The table lists the bulk modulus, shear modulus, electronic permittivity and band gap of 9 crystals that contain sodium, calculated with PBEsol in the unnamed code.

\begin{tabular}{lrrrr}
\hline
crystal & bulk modulus (GPa) & shear modulus (GPa) & electronic relative permittivity & band gap (eV) \\
\hline
K2Na3Br5 (I4/mmm) & 17.93 & 10 & 2.789 & 4.0 \\
NaGaS2 (I-42d) & 35.75 & 11 & 4.729 & 2.6 \\
K2Na3Cl5 (I4/mmm) & 21.32 & 12 & 2.480 & 4.8 \\
NaLi5CdBr8 (Immm) & 23.72 & 14 & 3.598 & 3.2 \\
Na3ClF2 (C2/m) & 34.24 & 15 & 2.178 & 4.9 \\
ThNaCuS3 (Cmcm) & 38.23 & 18 & 6.385 & 1.8 \\
Na4SeSO8 (F222) & 41.12 & 21 & 2.394 & 3.8 \\
Na3LiH4 (Pm-3m) & 26.16 & 23 & 3.414 & 3.4 \\
NaLi3Nb4O12 (C2) & 68.11 & 32 & 4.155 & 4.0 \\
\hline
\end{tabular}

The largest band gap in the table belongs to Na3ClF2 (4.9 eV), the smallest to ThNaCuS3 (1.8 eV). On the whole, as electronic permittivity rises, band gap falls, with some departures. NaLi3Nb4O12 and Na3LiH4 do not fit. The electronic permittivity is higher for NaLi3Nb4O12 (4.155 against 3.414), while the band gap of NaLi3Nb4O12 is larger (4.0 eV against 3.4 eV). The mean band gap is 2.7 eV among the 3 crystals that contain sulfur and 4.0 eV among the rest.